Using PET-OMat-S calculations run in UPET, the distance to the site's neighbours and substitution energy were determined for 14 point defects in crystals that contain yttrium. The results are shown below.

```
crystal   crystal structure                                                                defect  mean distance to neighbours (Å)  substitution energy (eV)
YB6                   Pm-3m                                             C-doped, cell of 28 atoms                             1.65                     1.157
YB2C2                P4/mbm                                             S-doped, cell of 40 atoms                             1.79                     4.268
YHSe                  P-6m2  Hf-doped, +0.5% biaxial strain in the (0001) plane, cell of 24 atoms                             2.03                     1.955
LaYAl2O6                R32                                            Sn-doped, cell of 40 atoms                             2.06                     5.465
YAlInN3                P3m1                                            Ti-doped, cell of 54 atoms                             2.20                    -1.019
Y2TaNbO8                 C2                                            Hf-doped, cell of 24 atoms                             2.23                     1.334
Y2ScGaN4                R3m                                            Sn-doped, cell of 32 atoms                             2.28                     0.634
LaY2AlO6                 R3                                            Sr-doped, cell of 30 atoms                             2.51                     3.920
Y3InN4               I4/mmm                                            Pb-doped, cell of 32 atoms                             2.53                     1.201
YC2                  I4/mmm                                            Lu-doped, cell of 24 atoms                             2.59                     0.121
YN                rock salt                                            Se-doped, cell of 54 atoms                             2.66                     1.268
LaYS3                  P3m1                                            Ca-doped, cell of 30 atoms                             2.78                     1.389
YS                rock salt                                            Te-doped, cell of 32 atoms                             2.96                     2.045
Y2ZnPt               P4/mmm                                            Al-doped, cell of 32 atoms                             3.29                    -0.035
```

Of the crystals listed, Sn-doped LaYAl2O6 has the highest substitution energy (5.465 eV), while the lowest substitution energy belongs to Ti-doped YAlInN3 (-1.019 eV). No clear relation between the substitution energy and the distance to the site's neighbours is apparent in this table. For the 3 crystals that contain lanthanum, the substitution energy averages 3.591 eV. The remaining entries average 1.175 eV.

Defect energies are stated for neutral defects, with atoms exchanged with the pure elements.